Listed are 18 crystals of space group Cm that contain oxygen with their net spin moments per atom, as calculated with r2SCAN in VASP. The underlying structures come from a prior relaxation with PBE+U. Mean atomic masses follow from the chemical formulas and are not results of the calculations.

| crystal | net moment per atom (μB) | mean atomic mass (u) |
|---|---|---|
| Cr7SbO12 | 1.05 | 33.89 |
| Li4Ti3Cr5O16 | 0.50 | 24.55 |
| RbV4O8 | 0.39 | 32.09 |
| Nb2MnPb3O9 | 0.33 | 67.09 |
| K2V2Al2O7 | 0.31 | 26.62 |
| Ta4Mn3O13 | 0.25 | 54.83 |
| Nb5VCr3O21 | 0.20 | 33.58 |
| KVSn3O8 | 0.15 | 44.17 |
| Nb2VNiO8 | 0.08 | 35.29 |
| KVAl10O17 | 0.07 | 21.79 |
| MgV4CoO8 | 0.00 | 29.64 |
| Ga2Ni3O6 | 0.00 | 37.41 |
| Ti3TlNiO8 | 0.00 | 41.13 |
| VAlCo3O6 | 0.00 | 31.88 |
| KV4Bi5O18 | 0.00 | 56.28 |
| RbFeSn3O8 | 0.00 | 48.11 |
| AlInCo3O6 | 0.00 | 37.69 |
| YCo3PbO7 | 0.00 | 48.74 |

No clear link between the net spin moment per atom and the mean atomic mass appears here. Separating the 3 crystals that contain chromium gives a mean net spin moment per atom of 0.58 μB for them and 0.11 μB for the rest.